Computed effective electron mass and band gap of crystals of space group C222

We calculated the effective electron mass and band gap of 10 crystals of space group C222 with PBE, using CP2K 2026.2, and the results are collected in the table. The column for mean atomic mass is determined by the formula alone, not by the calculations.

```json
[
  {"crystal": "Si2CO6", "electron mass (mₑ)": 1.0, "mean atomic mass (u)": 18.2, "band gap (eV)": 6.742},
  {"crystal": "Si4GeSnO12", "electron mass (mₑ)": 0.8, "mean atomic mass (u)": 27.5, "band gap (eV)": 3.502},
  {"crystal": "Si2SnO6", "electron mass (mₑ)": 0.6, "mean atomic mass (u)": 30.1, "band gap (eV)": 3.185},
  {"crystal": "ZrHf3O8", "electron mass (mₑ)": 0.6, "mean atomic mass (u)": 62.9, "band gap (eV)": 4.233},
  {"crystal": "Ge2CO6", "electron mass (mₑ)": 0.5, "mean atomic mass (u)": 28.1, "band gap (eV)": 3.099},
  {"crystal": "GePb2O6", "electron mass (mₑ)": 0.4, "mean atomic mass (u)": 64.8, "band gap (eV)": 0.603},
  {"crystal": "Zr3HfS8", "electron mass (mₑ)": 0.2, "mean atomic mass (u)": 59.1, "band gap (eV)": 0.343},
  {"crystal": "AlGa2P3", "electron mass (mₑ)": 0.2, "mean atomic mass (u)": 43.2, "band gap (eV)": 1.641},
  {"crystal": "Al2SbAs", "electron mass (mₑ)": 0.1, "mean atomic mass (u)": 62.7, "band gap (eV)": 1.197},
  {"crystal": "Al3SbAs2", "electron mass (mₑ)": 0.1, "mean atomic mass (u)": 58.8, "band gap (eV)": 0.978}
]
```

The largest band gap in the table belongs to Si2CO6, at 6.742 eV, and the smallest to Zr3HfS8, at 0.343 eV. There is a tendency here: where the band gap is larger, the effective electron mass is mostly larger as well. The tendency does not always hold. For Al2SbAs the band gap is 1.197 eV, for GePb2O6 it is 0.603 eV. The effective electron mass of Al2SbAs is 0.1 mₑ, which is smaller than the 0.4 mₑ of GePb2O6. If we separate out the 3 crystals that contain silicon, their mean band gap is 4.476 eV, against 1.728 eV for the rest.